This table holds calculated mean nearest-neighbour distance and density for 8 crystals of space group P3m1. The method is rev-vdW-DF2, the program Quantum ESPRESSO. The mean atomic mass is not a calculated result but follows from the formula.

| crystal | mean nearest-neighbour distance (Å) | mean atomic mass (u) | density (g/cm³) |
|---|---|---|---|
| Al3B3As2N4 | 1.77 | 27 | 3.877 |
| Ga8As3N5 | 2.14 | 53 | 4.976 |
| Ta2NbReS8 | 2.45 | 75 | 6.531 |
| HfWSeS3 | 2.50 | 90 | 7.325 |
| Ti2Sn2Se7S | 2.62 | 77 | 5.313 |
| Ge2SbAsS5 | 2.65 | 56 | 4.354 |
| TiWMo2Te8 | 2.74 | 120 | 7.676 |
| Hf3SnTe6Se2 | 2.86 | 131 | 7.510 |

A higher mean atomic mass tends to go with a higher density. Against this tendency, Ti2Sn2Se7S has a higher mean atomic mass than Ta2NbReS8 (77 u against 75 u) and yet a lower density (5.313 g/cm³ against 6.531 g/cm³). The lower density of Ti2Sn2Se7S compared with Ta2NbReS8 comes from its volume per atom, 23.911 Å³ against 19.016 Å³. This more than offsets its heavier atoms.